# Density and volume per atom of crystals of space group P-6m2

For 16 crystals of space group P-6m2, the density and volume per atom were calculated with rev-vdW-DF2 using VASP, and the results are given below.

```
crystal     density (g/cm³)  volume per atom (Å³)
W3SnTe2Se6            8.428                  23.0
Ta3MoTe8              8.665                  26.5
NbTeS                 6.217                  22.5
CdSiO2                5.531                  12.9
NbWMo2Se8             7.301                  20.9
TaSbS4                5.685                  21.0
Ga2SeSO               5.257                  16.8
NbRuSe4               6.753                  20.9
CdPbSe2               5.687                  34.9
WMoAs2I2              8.716                  21.7
LaScO3                4.130                  18.6
Cu2PBr                4.766                  20.7
YAlB2N4               3.442                  11.7
SiPb2C                6.828                  27.6
TiWTe2Se2             7.611                  23.4
ZnAl2GeO6             4.522                  10.6
```

The highest density in the table is found for WMoAs2I2 (8.716 g/cm³), the lowest for YAlB2N4 (3.442 g/cm³). The density and the volume per atom largely increase together: the larger the volume per atom, the higher the density in most cases.

One deviation is found for CdPbSe2 and WMoAs2I2. The volume per atom is 34.9 Å³ for CdPbSe2 and 21.7 Å³ for WMoAs2I2, while the density is 5.687 g/cm³ and 8.716 g/cm³, so the density of CdPbSe2 is lower despite its larger volume per atom. Mean atomic mass (in u) divided by volume per atom (in Å³) gives the density once the result is multiplied by 1.6605, which yields g/cm³. The volume per atom of NbWMo2Se8 is 20.9 Å³ and that of Cu2PBr is 20.7 Å³, so the two are close in this respect. Their density, however, is 7.301 g/cm³ and 4.766 g/cm³ respectively. Whether each of these crystals can actually be made is not established by such calculations, and some are known only on paper.